**Crystals of space group R-3: refractive index and lattice parameter a**

Here we collect calculated values of the refractive index and lattice parameter a for 10 crystals of space group R-3. Every value comes from r2SCAN+D3(BJ)-ATM calculations run in the unnamed plane-wave code.

| crystal | long-wavelength refractive index | a (Å) |
|---|---|---|
| SrTiO3 | 2.07 | 5.37 |
| CaZnC2O6 | 1.71 | 4.80 |
| MgGeO3 | 1.84 | 4.93 |
| CaTiO3 | 2.09 | 5.27 |
| ZnSnO3 | 2.06 | 5.29 |
| TiZnO3 | 2.31 | 5.06 |
| ZnGeO3 | 2.00 | 4.96 |
| Ba2LaTaO6 | 2.08 | 6.14 |
| ZnCdC2O6 | 1.79 | 4.79 |
| HfZnO3 | 2.08 | 5.33 |

There is a tendency, rather than a strict rule, for a larger lattice parameter a to accompany a higher refractive index. The trend does not hold for SrTiO3 and TiZnO3. Although the lattice parameter a of SrTiO3 is larger (5.37 Å against 5.06 Å), its refractive index of 2.07 is lower than the 2.31 of TiZnO3. If we separate out the 3 crystals that contain titanium, their mean refractive index comes to 2.16, compared with 1.94 for the rest. The refractive index ranges from 1.71 for CaZnC2O6 up to 2.31 for TiZnO3.